**Defect formation energy and maximum shift of a host atom of point defects in crystals that contain zirconium**

The data set covers 10 point defects in crystals that contain zirconium. For each of them the table gives the defect formation energy and maximum shift of a host atom, calculated with PBEsol in the unnamed plane-wave code.

\begin{tabular}{lrrrr}
\hline
crystal & crystal structure & defect & defect formation energy (eV) & max. shift of a host atom (Å) \\
\hline
ZrHfO4 & P2\_1/m & Hf-on-Zr antisite, cell of 24 atoms & -0.1 & 0.011 \\
ZrTa4C5 & R-3m & C vacancy (site 2 of 3), cell of 39 atoms & 1.1 & 0.071 \\
ZrN & I4/mmm & Zr vacancy, +1.6\% biaxial strain in the (001) plane, cell of 31 atoms & 3.8 & 0.087 \\
Zr2Ta5C7 & C2/m & C vacancy (site 2 of 4), cell of 27 atoms & 0.6 & 0.108 \\
ZrAs & P6\_3/mmc & B interstitial, cell of 33 atoms & 2.0 & 0.117 \\
Zr4Hf4C3N5 & Cm & Hf vacancy (site 4 of 4), cell of 31 atoms & 5.8 & 0.138 \\
ZrTi3O8 & Pm & Ti interstitial, cell of 25 atoms & 0.4 & 0.300 \\
SrZrTeO6 & P312 & O vacancy, cell of 26 atoms & 3.0 & 0.384 \\
ZrTi2Pb3O9 & Cm & Pb-on-Ti antisite (5-fold site), cell of 30 atoms & 7.6 & 0.397 \\
Ba2ZrHfO6 & P4/mmm & F interstitial, cell of 31 atoms & -0.2 & 0.848 \\
\hline
\end{tabular}

I find the largest maximum shift of a host atom for the F interstitial in Ba2ZrHfO6 (0.848 Å) and the smallest maximum shift of a host atom for the Hf-on-Zr antisite in ZrHfO4 (0.011 Å). I could not find a clear link between the maximum shift of a host atom and the defect formation energy in these data. The mean maximum shift of a host atom comes to 0.388 Å over the 5 crystals that contain oxygen, and to 0.104 Å over all others. All defects I list are neutral. Their energies assume that atoms are exchanged with the pure elements.